In this round I calculated volume per atom and density for 19 crystals of two elements using the unnamed plane-wave code with PBE, and I list the values here. Unlike the other columns, the mean atomic mass needs no calculation beyond the formula.

```
crystal     structure  mean atomic mass (u)  volume per atom (Å³)  density (g/cm³)
Si3C       Cu3Au type                    24                  12.4              3.2
Ti3H2          I4/mmm                    29                  11.5              4.2
InB3       Cu3Au type                    37                  11.5              5.3
Nb3B5            P4mm                    42                  10.4              6.6
HfF5             Pmmm                    46                  20.1              3.8
Al2Cu3          P-6m2                    49                  13.3              6.1
Cu3P2           Pm-3m                    51                  16.6              5.1
Al3Os          I4/mmm                    68                  14.5              7.8
Zr3H             Cmcm                    69                  17.8              6.4
Be2Tl        P4_2/mnm                    74                  18.3              6.7
ZnSe2            Ibam                    74                  23.5              5.3
Al2Au    antifluorite                    84                  18.6              7.5
TiAg2           P-3m1                    88                  17.6              8.3
CuRh2        fluorite                    90                  15.4              9.7
Zn2Bi          P6/mmm                   113                  22.0              8.6
Bi2Se3           C2/m                   131                  31.3              7.0
BaTe        CsCl type                   132                  38.2              5.8
Ir2Ru3          P-6m2                   138                  14.1             16.2
HgTe           P6_3mc                   164                  36.8              7.4
```

As far as I can see, the density tends to follow the mean atomic mass: where the mean atomic mass is higher, the density is usually higher too. The trend does not hold for BaTe and Al3Os. Although the mean atomic mass of BaTe is higher (132 u compared with 68 u), its density of 5.8 g/cm³ is lower than the 7.8 g/cm³ of Al3Os. BaTe is less dense than Al3Os even though its atoms are heavier. The reason is that they take up more room: the volume per atom is 38.2 Å³ against 14.5 Å³. Since density is the mean atomic mass divided by the volume per atom, this accounts for the difference. I find the highest density for Ir2Ru3, at 16.2 g/cm³, and the lowest density for Si3C, at 3.2 g/cm³.